## Computed mean nearest-neighbour distance, maximum zone-centre phonon frequency without LO shift and minimum optical phonon frequency for crystals of space group P-6m2 that contain nitrogen

Using PBEsol in VASP, we calculated the mean nearest-neighbour distance, maximum zone-centre phonon frequency without LO shift and minimum optical phonon frequency of 7 crystals of space group P-6m2 that contain nitrogen, and the results are listed below. The column for mean atomic mass is taken from the formula of each crystal, not from the calculations.

| crystal | mean nearest-neighbour distance (Å) | max. phonon at Γ, no LO shift (cm⁻¹) | mean atomic mass (u) | min. optical phonon at Γ (cm⁻¹) |
|---|---|---|---|---|
| Na6PN | 2.6413 | 277.8 | 22.87 | -42.67 |
| Sc5InN6 | 2.1391 | 621.3 | 35.30 | 106.56 |
| ScBN2 | 1.9155 | 849.5 | 20.95 | -731.09 |
| HfTaN2 | 2.2066 | 664.9 | 96.86 | 117.64 |
| Sc5AlN6 | 2.0995 | 768.7 | 27.98 | 140.24 |
| W2Mo3N5 | 2.1608 | 495.2 | 72.56 | 65.29 |
| Sc5GaN6 | 2.1114 | 682.7 | 31.55 | 126.24 |

For maximum zone-centre phonon frequency without LO shift, the extremes are ScBN2 (849.5 cm⁻¹), with the highest value, and Na6PN (277.8 cm⁻¹), with the lowest value. A higher maximum zone-centre phonon frequency without LO shift mostly comes with a smaller mean nearest-neighbour distance in this table, though not in every case. Exceptions exist. For HfTaN2, the maximum zone-centre phonon frequency without LO shift is 664.9 cm⁻¹ and the mean nearest-neighbour distance 2.2066 Å, for Sc5InN6 they are 621.3 cm⁻¹ and 2.1391 Å, so the maximum zone-centre phonon frequency without LO shift of HfTaN2 is higher while its mean nearest-neighbour distance is larger. In the series Sc5AlN6 768.7 cm⁻¹, Sc5GaN6 682.7 cm⁻¹, Sc5InN6 621.3 cm⁻¹, only one element changes, moving down its group, and the maximum zone-centre phonon frequency without LO shift falls at every step. In the phonon table, a negative frequency stands for an imaginary one. It means the structure is not stable in this form.